Calculated ionisation energy and minimum direct gap for films with (11-20) faces that contain oxygen

The table lists the ionisation energy and minimum direct gap of 12 films with (11-20) faces that contain oxygen, calculated with r2SCAN in VASP. Structures come from an earlier relaxation with PBE.

| crystal | crystal structure | film | ionisation energy (eV) | minimum direct gap (eV) |
|---|---|---|---|---|
| PbSbAsO6(11-20) | P312 | 10.4 Å | 7.6 | 2.9 |
| Li2NbBiO6(11-20) | R-3 | 10.5 Å | 7.4 | 1.2 |
| LiBiO3(11-20) | R-3c | 5.5 Å | 7.4 | 0.7 |
| Al2O3(11-20) | R3m | 10.6 Å | 7.0 | 4.1 |
| MgZn2HgO4(11-20) | P3m1 | 6.7 Å | 5.9 | 1.3 |
| LiAlO2(11-20) | R-3m | 4.2 Å | 5.5 | 3.1 |
| AlAgO2(11-20) | R-3m | 8.7 Å | 5.4 | 1.8 |
| Y2Te2O(11-20) | P-6m2 | 4.0 Å | 4.4 | 1.1 |
| LaLuO3(11-20) | P3m1 | 7.5 Å | 4.4 | 3.6 |
| NaLaSeO(11-20) | R3m | 10.0 Å | 4.4 | 2.2 |
| RbLaO2(11-20) | R-3m | 7.5 Å | 3.3 | 2.6 |
| Cs2O(11-20) | R-3m | 4.3 Å | 2.0 | 1.0 |

The minimum direct gap of Al2O3(11-20) is the largest in the table, at 4.1 eV, and that of LiBiO3(11-20) the smallest, at 0.7 eV. The data show no evident relation between the minimum direct gap and the ionisation energy. Splitting the table, the 3 crystals that contain aluminium give a mean minimum direct gap of 3.0 eV, and the rest give 1.8 eV.